Maximum atomic spin moment, Fermi velocity and volume per atom of crystals that contain erbium

The maximum atomic spin moment, Fermi velocity and volume per atom shown for these 6 crystals that contain erbium are calculated values, obtained with r2SCAN in the unnamed plane-wave code.

| crystal | max. spin moment of an atom (μB) | mean Fermi velocity (×10⁵ m/s) | volume per atom (Å³) |
|---|---|---|---|
| ErVC2 (R-3m) | 2.973 | 4.5 | 11.542 |
| ErTaC2 (R-3m) | 2.939 | 1.0 | 12.692 |
| KErH2 (P-3m1) | 2.852 | 1.5 | 19.998 |
| ErZrC2 (R-3m) | 2.997 | 6.5 | 14.112 |
| ErNbC2 (R-3m) | 2.944 | 1.0 | 12.775 |
| ErNiSb (half-Heusler) | 2.946 | 1.2 | 20.594 |

No clear link between volume per atom and maximum atomic spin moment emerges from these rows. No simple trend in volume per atom appears down the group: ErVC2 11.542 Å³, ErNbC2 12.775 Å³, ErTaC2 12.692 Å³. Across the table, volumes per atom run from 11.542 Å³ for ErVC2 to 20.594 Å³ for ErNiSb.